### Calculated mean nearest-neighbour distance, formation energy and density of crystals that contain vanadium

What follows is a table of 10 crystals that contain vanadium together with their mean nearest-neighbour distance, formation energy and density, each value calculated with rev-vdW-DF2 in CP2K 2026.2.

| crystal | structure | mean nearest-neighbour distance (Å) | formation energy (eV/atom) | density (g/cm³) |
|---|---|---|---|---|
| Ta2V2WC5 | R-3m | 2.152 | -0.48 | 11.6 |
| Hf2V2WC5 | R-3m | 2.169 | -0.65 | 11.1 |
| TaV2N3 | P-6m2 | 2.105 | -1.40 | 9.6 |
| TiTaVGe3 | Imm2 | 2.553 | -0.07 | 8.0 |
| HfV4Si3 | I4/mcm | 2.470 | -0.40 | 6.9 |
| Ti3Nb2VN6 | Amm2 | 2.120 | -1.62 | 6.6 |
| TaNbVSi6 | P2 | 2.534 | -0.44 | 6.4 |
| HfNbVSi6 | P2 | 2.554 | -0.44 | 6.2 |
| V2W2SeS7 | Pm | 2.387 | -0.98 | 5.9 |
| TiNbVSi6 | P2 | 2.531 | -0.48 | 4.8 |

For most pairs of crystals in the table, the one whose mean nearest-neighbour distance is larger also has the higher formation energy. One exception is V2W2SeS7 compared with Ta2V2WC5. Although the mean nearest-neighbour distance of V2W2SeS7 is larger, at 2.387 Å against 2.152 Å, its formation energy of -0.98 eV/atom is lower than the -0.48 eV/atom of Ta2V2WC5. The largest mean nearest-neighbour distance in this set belongs to HfNbVSi6 (2.554 Å), and the smallest mean nearest-neighbour distance belongs to TaV2N3 (2.105 Å).